We calculated Fermi velocity, density and formation energy for 12 crystals that contain rhodium with PW91, running VASP 6.6.1. The values follow. Unlike the other columns, mean atomic mass is taken from the formula, not calculated.

| crystal | structure | mean Fermi velocity (×10⁵ m/s) | density (g/cm³) | formation energy (eV/atom) | mean atomic mass (u) |
|---|---|---|---|---|---|
| Ni2AgRh | P3m1 | 2.0 | 10.00 | 0.19 | 82.04 |
| CoRh | CsCl type | 2.9 | 10.27 | 0.19 | 80.92 |
| CoRh | R-3m | 3.5 | 10.50 | 0.08 | 80.92 |
| AgRhRu2 | P3m1 | 3.5 | 11.57 | 0.15 | 103.23 |
| TiAl2Rh | P4/mmm | 3.6 | 5.67 | -0.64 | 51.19 |
| Co2AgRh | P3m1 | 3.7 | 10.05 | 0.19 | 82.16 |
| NbRh | NiAs type | 4.1 | 8.91 | -0.06 | 97.91 |
| ZrRh3 | Cu3Au type | 4.3 | 10.70 | -0.70 | 99.99 |
| VRh3 | Cu3Au type | 4.6 | 10.85 | -0.38 | 89.92 |
| CrRh3 | Cu3Au type | 4.7 | 11.02 | -0.11 | 90.18 |
| TaAl2Rh | P4/mmm | 4.9 | 9.08 | -0.47 | 84.46 |
| TaRh3 | Cu3Au type | 5.1 | 13.75 | -0.60 | 122.42 |

Crystals with a higher Fermi velocity mostly have a lower formation energy. An exception is CrRh3. Its Fermi velocity, 4.7 ×10⁵ m/s, is higher than that of TiAl2Rh, 3.6 ×10⁵ m/s, but its formation energy, -0.11 eV/atom, is higher than the -0.64 eV/atom of TiAl2Rh.

TaAl2Rh and ZrRh3 are also an exception: TaAl2Rh has the higher Fermi velocity (4.9 ×10⁵ m/s against 4.3 ×10⁵ m/s), yet its formation energy is higher (-0.47 eV/atom against -0.70 eV/atom). Mean Fermi velocity: 3.1 ×10⁵ m/s for the 3 crystals that contain silver, 4.2 ×10⁵ m/s for the others. TaRh3 has the highest Fermi velocity in the table, 5.1 ×10⁵ m/s. The lowest belongs to Ni2AgRh, with 2.0 ×10⁵ m/s.